Calculated densities of states near the Fermi level for crystals that contain selenium

For 13 crystals that contain selenium, the densities of states near the Fermi level were calculated with revTPSS using VASP 6.6.1. The values are given below. Structural relaxation was done separately with r2SCAN, and the relaxed structures were used as input. The mean atomic mass in the table is not a result of the calculations but follows directly from the formula.

```
crystal     structure  DOS within 0.2 eV of the Fermi level (states/eV per atom)  mean atomic mass (u)
TiSe2        P4_2/nmc                                                      0.421                    69
CoCu2SnSe4      I-42m                                                      0.194                    78
VGaSe2           R-3m                                                      0.576                    70
Hg5Te4Se       I4/mmm                                                      0.569                   159
Cu3AsSe3S         R3m                                                      0.387                    67
Cd5Te4Se       I4/mmm                                                      0.404                   115
Cd4As2Se        P-6m2                                                      0.078                    97
LiBiSe3          R-3c                                                      0.618                    91
BiSbTe2Se        Imm2                                                      0.629                   133
ZrSnSe4          Cmmm                                                      0.166                    88
FeHSeO             Pm                                                      0.336                    38
La2TiAlSe6      Fm-3m                                                      0.636                    83
CuGeBiSe          R3m                                                      0.131                   106
```

Within this table, mean atomic mass cannot be predicted from density of states near the Fermi level in any evident way. VGaSe2 and Hg5Te4Se have almost the same density of states near the Fermi level (0.576 states/eV per atom and 0.569 states/eV per atom), but clearly differ in mean atomic mass (70 u and 159 u). In terms of density of states near the Fermi level, La2TiAlSe6 comes out on top with 0.636 states/eV per atom, and Cd4As2Se at the bottom with 0.078 states/eV per atom. The mean density of states near the Fermi level is 0.237 states/eV per atom for the 3 crystals that contain copper and 0.443 states/eV per atom for all others in the table.